### Minimum direct gaps across crystals of space group C2/m that contain nitrogen

Table of minimum direct gaps for 8 crystals of space group C2/m that contain nitrogen. The calculations were done in SIESTA 5.4.2 with WC. Before these calculations, all structures had been relaxed with r2SCAN. The mean atomic mass is not a calculated result. It follows directly from the formula.

```
crystal  mean atomic mass (u)  minimum direct gap (eV)
ScAlN2                   25.0                     1.60
ScGaN2                   35.7                     1.34
YAlN2                    36.0                     1.54
YGaN2                    46.7                     1.67
ScInN2                   46.9                     1.40
YScInN3                  48.5                     1.41
YInN2                    57.9                     1.29
Hf2N2O                   80.2                     2.22
```

The minimum direct gap runs from 1.29 eV for YInN2 up to 2.22 eV for Hf2N2O. Knowing the minimum direct gap here doesn't tell you much about the mean atomic mass.